# Crystals of space group P1: density and band gap

This table gives calculated density and band gap for 12 crystals of space group P1. The method is PBE, and the calculations were done in VASP 6.6.1. These results say nothing about whether each crystal can actually be made. Some are known only from calculations.

```
crystal	density (g/cm³)	band gap (eV)
Si5C19	3.30	1.13
As	4.59	0.00
Ga3CuAg5AuSn2	9.04	0.00
Li2S	1.63	3.20
Ga2In3B3N8	5.69	1.22
PbBiCl5	4.10	3.24
SnTe	6.15	0.11
ZrS	5.39	0.00
AlGaInTlP4	4.70	1.55
TaPb	13.88	0.00
In8Ag5Pb2Sb	8.07	0.00
Na2S	1.82	2.21
```

The band gap mostly runs against the density. A higher density usually comes with a smaller band gap. Compare Ga2In3B3N8 with As. With 5.69 g/cm³ against 4.59 g/cm³, Ga2In3B3N8 has the higher density. Its band gap, however, is larger, at 1.22 eV against 0.00 eV.